Calculated Young's modulus, refractive index and longitudinal speed of sound of crystals of space group Pm-3m that contain bromine

For 12 crystals of space group Pm-3m that contain bromine we computed the Young's modulus, refractive index and longitudinal speed of sound at the PBEsol level in VASP. The results are given in the following table.

```
crystal	Young's modulus (GPa)	long-wavelength refractive index	longitudinal speed of sound (km/s)
KLi3Br4	32.68	1.782	3.56
CsLi3Br4	23.14	1.746	3.11
K3LiBr4	22.91	1.660	3.19
Rb3NaBr4	19.37	1.627	2.75
K4HBr3	21.30	1.632	3.28
Na3AgBr4	33.14	1.950	3.33
K4H3Br	23.73	1.660	3.95
Cs3KBr4	15.56	1.623	2.43
Rb4Br3F	19.81	1.564	2.75
Na4Br3F	34.18	1.633	3.68
KAg3Br4	29.54	2.327	3.07
RbAg3Br4	27.76	2.309	2.93
```

Broadly speaking, the crystals whose Young's modulus is higher are also the ones whose longitudinal speed of sound is higher. One exception is RbAg3Br4 compared with K4HBr3: RbAg3Br4 has the higher Young's modulus of the two (27.76 GPa against 21.30 GPa), yet its longitudinal speed of sound is lower (2.93 km/s against 3.28 km/s). The 3 crystals that contain rubidium have a mean longitudinal speed of sound of 2.81 km/s, compared with 3.29 km/s for the others.